# Survey of electron affinity, band gap and surface energy in films with (101) faces

This table brings together the electron affinity, band gap and surface energy of 9 films with (101) faces. The numbers come from calculations with PBEsol in VASP.

| crystal | crystal structure | film | electron affinity (eV) | band gap (eV) | surface energy (J/m²) |
|---|---|---|---|---|---|
| ScVO4(101) | I4_1/a | 8.8 Å | 3.92 | 2.632 | 0.84 |
| Bi2SO2(101) | I4/mmm | 7.3 Å | 2.94 | 1.987 | 0.42 |
| KAlTe2(101) | I4/mcm | 8.0 Å | 2.78 | 1.975 | 0.38 |
| Gd2SeO2(101) | I4/mmm | 7.3 Å | 2.38 | 1.955 | 0.84 |
| GeO2(101) | rutile | 9.7 Å | 5.68 | 1.691 | 1.63 |
| TlS(101) | I4/mcm | 5.1 Å | 3.60 | 1.270 | 0.23 |
| InTlSe2(101) | I4/mcm | 10.4 Å | 3.62 | 1.187 | 0.46 |
| SnO2(101) | rutile | 8.0 Å | 6.48 | 0.782 | 1.59 |
| SrFe2As2(101) | I4/mmm | 3.7 Å | 4.27 | 0.264 | 1.33 |

As a rule, though not without exceptions, a crystal with a higher surface energy in this table also has a larger electron affinity. An exception to this trend shows up with Gd2SeO2(101) and TlS(101). Although Gd2SeO2(101) has the higher surface energy of the two (0.84 J/m² against 0.23 J/m²), its electron affinity is smaller, at 2.38 eV against 3.60 eV. At the top of the range, the electron affinity of SnO2(101) is largest, at 6.48 eV. At the bottom sits Gd2SeO2(101), with 2.38 eV.